Effective electron mass, Poisson's ratio and effective hole mass computed for crystals that contain calcium

The effective electron mass, Poisson's ratio and effective hole mass given below for 18 crystals that contain calcium come from calculations with PBEsol in the unnamed plane-wave code.

```json
[
  {"crystal": "Ca6BiSbN2", "structure": "Fm-3m", "electron mass (mₑ)": 0.128, "Poisson's ratio": 0.166, "hole mass (mₑ)": 0.12},
  {"crystal": "Ca3VS4", "structure": "Pm-3m", "electron mass (mₑ)": 1.073, "Poisson's ratio": 0.223, "hole mass (mₑ)": 2.23},
  {"crystal": "Ca2SiGeO6", "structure": "Fm-3m", "electron mass (mₑ)": 0.304, "Poisson's ratio": 0.225, "hole mass (mₑ)": 0.88},
  {"crystal": "BaSrCa2Sb2O", "structure": "I4mm", "electron mass (mₑ)": 0.141, "Poisson's ratio": 0.231, "hole mass (mₑ)": 0.19},
  {"crystal": "Ca2MgO3", "structure": "P-3m1", "electron mass (mₑ)": 0.661, "Poisson's ratio": 0.234, "hole mass (mₑ)": 0.89},
  {"crystal": "Ca3MnO4", "structure": "P4/mmm", "electron mass (mₑ)": 0.857, "Poisson's ratio": 0.241, "hole mass (mₑ)": 0.87},
  {"crystal": "BaSr2CaSb2O", "structure": "I4mm", "electron mass (mₑ)": 0.190, "Poisson's ratio": 0.242, "hole mass (mₑ)": 0.24},
  {"crystal": "BaSrCa2Sb2O", "structure": "Imm2", "electron mass (mₑ)": 0.175, "Poisson's ratio": 0.242, "hole mass (mₑ)": 0.21},
  {"crystal": "Ba2Ca3As2O2", "structure": "I4/mmm", "electron mass (mₑ)": 0.551, "Poisson's ratio": 0.248, "hole mass (mₑ)": 0.84},
  {"crystal": "SrCaCd4P4", "structure": "C2/m", "electron mass (mₑ)": 0.098, "Poisson's ratio": 0.249, "hole mass (mₑ)": 0.16},
  {"crystal": "CaAlAsO", "structure": "P6_3mc", "electron mass (mₑ)": 0.309, "Poisson's ratio": 0.250, "hole mass (mₑ)": 0.32},
  {"crystal": "Ca3GeS", "structure": "Pnma", "electron mass (mₑ)": 1.045, "Poisson's ratio": 0.282, "hole mass (mₑ)": 0.78},
  {"crystal": "Ca6Ge2SO", "structure": "C2/m", "electron mass (mₑ)": 0.213, "Poisson's ratio": 0.296, "hole mass (mₑ)": 0.17},
  {"crystal": "SrCa2F6", "structure": "P-3m1", "electron mass (mₑ)": 0.535, "Poisson's ratio": 0.299, "hole mass (mₑ)": 2.25},
  {"crystal": "Ca2In2O5", "structure": "C2/c", "electron mass (mₑ)": 0.217, "Poisson's ratio": 0.313, "hole mass (mₑ)": 0.68},
  {"crystal": "SrCa2O3", "structure": "Immm", "electron mass (mₑ)": 0.381, "Poisson's ratio": 0.361, "hole mass (mₑ)": 1.18},
  {"crystal": "CaHgSO", "structure": "P6_3mc", "electron mass (mₑ)": 0.165, "Poisson's ratio": 0.366, "hole mass (mₑ)": 0.38},
  {"crystal": "CaCdSn2P4", "structure": "I-4", "electron mass (mₑ)": 0.111, "Poisson's ratio": 0.374, "hole mass (mₑ)": 0.27}
]
```

Within this table, the Poisson's ratio and the effective electron mass show no clear relation to each other.